I ran r2SCAN calculations in VASP on 10 crystals that contain oxygen, and the table below collects their density and band gap.

| crystal | structure | density (g/cm³) | band gap (eV) |
|---|---|---|---|
| ZrSi2GeO8 | P3 | 2.58 | 5.3 |
| ZnSiO3 | Amm2 | 3.63 | 3.5 |
| Al3InO4 | Amm2 | 3.86 | 2.4 |
| ZrHfGe2O6 | P4/mmm | 6.21 | 1.7 |
| SrPt2PbO6 | P-6m2 | 9.11 | 1.3 |
| MgSn7O8 | R3m | 5.13 | 0.4 |
| KCuO | half-Heusler | 4.09 | 0.0 |
| TaNbO4 | Cmmm | 7.93 | 0.0 |
| BaTaAsO2 | P4/mmm | 7.85 | 0.0 |
| SrTa2PbO6 | P4/mmm | 9.42 | 0.0 |

For the 3 entries that contain tantalum, the mean band gap comes to 0.0 eV. For the others it is 2.1 eV. Where the band gap is larger, the density is usually lower. Compare SrPt2PbO6 with KCuO: SrPt2PbO6 has the larger band gap (1.3 eV versus 0.0 eV), but a density (9.11 g/cm³) that is higher than that of KCuO (4.09 g/cm³). Caveat: calculations of this kind say nothing about whether all of these crystals can be made, and some have only been described on paper.